Films with (100) faces that contain germanium and their density of states near the Fermi level and work function

This update covers 13 films with (100) faces that contain germanium, with the density of states near the Fermi level and work function of each calculated with PBEsol in the unnamed code.

| crystal | crystal structure | film | DOS within 0.2 eV of the Fermi level (states/eV per atom) | work function (eV) |
|---|---|---|---|---|
| ZrTiSi2Ge2(100) | C2 | 10.9 Å | 0.494 | 4.076 |
| BaMg2Ge2(100) | – | 9 Å, Mg at the surface | 0.311 | 3.198 |
| BaPdSiGe2(100) | I4mm | 9.0 Å | 0.444 | 3.721 |
| CoGe(100) | C2/m | 17.1 Å | 0.667 | 4.561 |
| CoCuGe2(100) | Pmn2_1 | 7.0 Å | 0.667 | 4.628 |
| GeSn(100) | C2/m | 16.1 Å | 0.460 | 4.343 |
| TiSiGe(100) | Fdd2 | 4.9 Å | 0.501 | 4.736 |
| BaCo2Ge2(100) | I4/mmm | 5.9 Å | 0.814 | 3.352 |
| TiNi4Si2Ge(100) | – | 9 Å, Ti at the surface | 0.509 | 3.778 |
| Ti2Si3Ge(100) | C2 | 4.2 Å | 0.638 | 4.295 |
| Co2Ni3Pd5Ge10(100) | – | 9 Å, Co at the surface | 0.540 | 4.681 |
| LaCo2Ge2(100) | I4/mmm | 8.0 Å | 0.706 | 4.114 |
| Si2GeSnC2(100) | I-4m2 | 6.9 Å | 0.225 | 4.615 |

Across these crystals, the density of states near the Fermi level does not follow the work function in any obvious direction.